## Data on point defects in crystals that contain titanium: outward shift of the neighbours and density of states near the Fermi level

The table lists the outward shift of the neighbours and density of states near the Fermi level of 12 point defects in crystals that contain titanium, calculated with PBEsol in VASP.

```
crystal     crystal structure                                                                   defect  mean outward shift of neighbours (Å)  DOS within 0.4 eV of the Fermi level (states/eV per atom)
Hf2Ti4C3N3                 Cm                      C vacancy (next to 1 Hf and 5 Ti), cell of 35 atoms                                   0.1                                                       0.29
Ti2NbWO8                 Cmmm                       O vacancy (next to 2 Ti and 1 W), cell of 23 atoms                                  −0.2                                                       0.47
TiP                  P6_3/mmc                                P vacancy (site 2 of 2), cell of 31 atoms                                   0.0                                                       0.54
TiAl2                    Pmmn                                             Ti vacancy, cell of 23 atoms                                  −0.1                                                       0.72
Ti2NiPdSi4                 Pm  Pd-on-Si antisite (next to 2 Ni, 1 Pd, 3 Si and 4 Ti), cell of 32 atoms                                   0.0                                                       0.46
HfTiN2                 P4/mmm                                             Hf vacancy, cell of 31 atoms                                   0.0                                                       0.37
Ti3MoSi4                   Pm                               Ti vacancy (site 1 of 3), cell of 31 atoms                                  −0.1                                                       0.54
Ti4MoN5                  C2/m                      N vacancy (next to 2 Mo and 4 Ti), cell of 29 atoms                                   0.0                                                       0.40
HfTi3C2N2                Pmm2                                             Hf vacancy, cell of 31 atoms                                   0.0                                                       0.22
ZrTiN2                  P-6m2                                             Ti vacancy, cell of 35 atoms                                   0.1                                                       0.31
TiTa3C4                  Cmmm                        Ti-on-Ta antisite (site 2 of 2), cell of 32 atoms                                   0.0                                                       0.31
Hf3TiN4                 Pm-3m                                             Hf vacancy, cell of 31 atoms                                   0.0                                                       0.35
```

The outward shift of the neighbours and the density of states near the Fermi level tend to move in opposite directions: a larger outward shift of the neighbours usually goes with a lower density of states near the Fermi level. Compare the Ti vacancy in ZrTiN2 and the Hf vacancy in HfTi3C2N2: the outward shift of the neighbours is 0.1 Å for the Ti vacancy in ZrTiN2 and 0.0 Å for the Hf vacancy in HfTi3C2N2, while the density of states near the Fermi level is 0.31 states/eV per atom and 0.22 states/eV per atom. So the crystal with the larger outward shift of the neighbours here has the higher density of states near the Fermi level. The 3 crystals that contain carbon have a mean density of states near the Fermi level of 0.27 states/eV per atom, the others one of 0.46 states/eV per atom.